**Calculated mean nearest-neighbour distance and surface energy of films with (001) faces**

This table gives the mean nearest-neighbour distance and surface energy of 14 films with (001) faces, as obtained from MACE-MPA-0+D3(BJ) calculations carried out in MACE 0.3.16.

```
crystal,crystal structure,film,mean nearest-neighbour distance (Å),surface energy (J/m²)
SrTe(001),rock salt,13.4 Å,3.27,0.483
RbAuTe(001),Pmma,14.4 Å,2.96,0.249
Na2S(001),Pnma,8.3 Å,2.70,0.678
Cs2CdF4(001),I4/mmm,22.3 Å,2.48,0.279
LiBeAs(001),P4/nmm,18.2 Å,2.41,0.677
CoIrSi2(001),P2_1,4.6 Å,2.36,2.334
Na4IrO4(001),I4/m,9.4 Å,2.08,0.795
GaBiO3(001),C2/m,6.9 Å,2.06,0.685
ZnSnO3(001),C2/m,6.0 Å,1.96,0.915
HfO2(001),P4_2/mnm,6.4 Å,1.96,1.828
TaInO4(001),P2/c,10.4 Å,1.96,1.528
TiO2(001),I4_1/amd,7.2 Å,1.94,1.265
GeO2(001),P4_12_12,9.0 Å,1.73,1.512
SiO2(001),P4_12_12,10.6 Å,1.60,2.091
```

In most cases, a larger mean nearest-neighbour distance goes together with a lower surface energy. The trend does not hold for CoIrSi2(001) and TiO2(001). Although CoIrSi2(001) has the larger mean nearest-neighbour distance of the two (2.36 Å against 1.94 Å), its surface energy is higher than that of TiO2(001) (2.334 J/m² against 1.265 J/m²). Of all entries, SrTe(001) shows the largest mean nearest-neighbour distance, at 3.27 Å, while SiO2(001) shows the smallest mean nearest-neighbour distance, at 1.60 Å.